# Poisson's ratio and elastic constant C33 for crystals of space group P3m1

Calculated values (PET-OMat-S, UPET 0.3.1) of the Poisson's ratio and elastic constant C33 are listed for 10 crystals of space group P3m1.

| crystal | Poisson's ratio | C33 (GPa) |
|---|---|---|
| CdCuO2 | 0.43 | 156 |
| InPdSn | 0.34 | 151 |
| Cd6TeSe4S | 0.34 | 74 |
| MgCdTe2 | 0.34 | 59 |
| CoNi2Cu | 0.32 | 332 |
| NbWC | 0.29 | 436 |
| Co2NiRh | 0.28 | 363 |
| TaMo2CN2 | 0.26 | 702 |
| Ga5In3N8 | 0.26 | 299 |
| CrWPN | 0.25 | 475 |

Of all entries, TaMo2CN2 has the highest elastic constant C33 and MgCdTe2 the lowest: 702 GPa and 59 GPa. The elastic constant C33 tends to be lower where the Poisson's ratio is higher. This does not hold for NbWC and Ga5In3N8. The Poisson's ratio of NbWC, 0.29, exceeds the 0.26 of Ga5In3N8, but the elastic constant C33 of NbWC is higher: 436 GPa against 299 GPa. The tendency fails for CdCuO2 and Cd6TeSe4S too: with 0.43 against 0.34, CdCuO2 has the higher Poisson's ratio, but with 156 GPa against 74 GPa, its elastic constant C33 is higher than that of Cd6TeSe4S. Of the crystals, 3 contain cadmium. Their mean elastic constant C33 is 96 GPa, against 394 GPa for the others.